I ran LDA calculations in GPAW for 9 crystals that contain thallium, and the table below gives the minimum direct gaps that came out of them. The crystal structures themselves had been relaxed beforehand with PBE. The mean atomic mass in the table is not a result of the calculations but follows directly from the formula.

| crystal | minimum direct gap (eV) | mean atomic mass (u) |
|---|---|---|
| Cs2InTlF6 (Fm-3m) | 4.345 | 69.90 |
| LiInTl2F6 (Fm-3m) | 3.864 | 64.45 |
| InTlBi2F8 (Cm) | 3.454 | 74.10 |
| Cs3Tl2Cl5 (P4/mmm) | 3.426 | 98.47 |
| TlSbO3 (R-3) | 2.387 | 74.83 |
| LaMgTlMoO6 (F-43m) | 1.643 | 55.95 |
| LaLuTl2S4 (C2/m) | 1.575 | 106.36 |
| Tl3SbCl6 (Fm-3m) | 1.331 | 94.76 |
| AlGa2TlP4 (Pm) | 0.574 | 61.84 |

The minimum direct gap and the mean atomic mass do not seem to be connected in any obvious way here.